# Computed formation energy, bulk modulus and maximum zone-centre phonon frequency without LO shift of crystals of space group R3m that contain sulfur

The following data cover 11 crystals of space group R3m that contain sulfur. For each, the table gives the formation energy, bulk modulus and maximum zone-centre phonon frequency without LO shift, calculated with PET-OMAD-S in UPET.

```
crystal      formation energy (eV/atom)  bulk modulus (GPa)  max. phonon at Γ, no LO shift (cm⁻¹)
Be4CdS5                         −0.9296                  81                                 640.2
Zn4CdS5                         −0.7708                  71                                 347.7
Be3CdSe3S                       −0.7239                  72                                 530.8
Zn2Cd3Se2S3                     −0.6539                  61                                 324.5
AlCdPS                          −0.6183                  72                                 420.3
CdPb3Se3S                       −0.5194                  54                                 196.9
InCdPS                          −0.4094                  60                                 312.4
CdHgS2                          −0.4083                  59                                 289.5
Sn4Se3S5                        −0.3992                  38                                 302.7
ZnIn4P4S                        −0.2923                  64                                 351.5
Ge4SeS7                         −0.2727                  56                                 350.6
```

Of the crystals listed, Ge4SeS7 has the highest formation energy, at −0.2727 eV/atom, and Be4CdS5 has the lowest formation energy, at −0.9296 eV/atom. As a rule, crystals with a higher formation energy have a lower bulk modulus, though the tendency is not strict. Compare ZnIn4P4S with CdPb3Se3S: the formation energy of ZnIn4P4S is higher (−0.2923 eV/atom against −0.5194 eV/atom), while its bulk modulus is higher (64 GPa against 54 GPa). This runs against the tendency. The 8 crystals that contain cadmium have a mean formation energy of −0.6292 eV/atom. For the others the mean is −0.3214 eV/atom.